Below are the minimum direct gaps of 10 crystals of space group C2/m. They were calculated with evGW@r2SCAN. The program was VASP 6.6.1. The crystal structures had been relaxed beforehand with a different method, HSE06. The mean atomic mass is fixed by the composition. It was not calculated.

| crystal | minimum direct gap (eV) | mean atomic mass (u) |
|---|---|---|
| Si | 1.23 | 28 |
| LaAlAu2O4 | 2.99 | 78 |
| LaAlCu2O4 | 3.09 | 45 |
| KTlO | 3.10 | 86 |
| LaAlAg2O4 | 3.39 | 56 |
| ScAlIn2O6 | 3.70 | 40 |
| ScAlGa2O6 | 4.49 | 31 |
| Li2LaAlO4 | 5.68 | 30 |
| Ta2O5 | 6.20 | 63 |
| Y2ScAlO6 | 6.82 | 35 |

The minimum direct gap ranges from 1.23 eV for Si to 6.82 eV for Y2ScAlO6. In this table, the minimum direct gap and the mean atomic mass show no clear relation.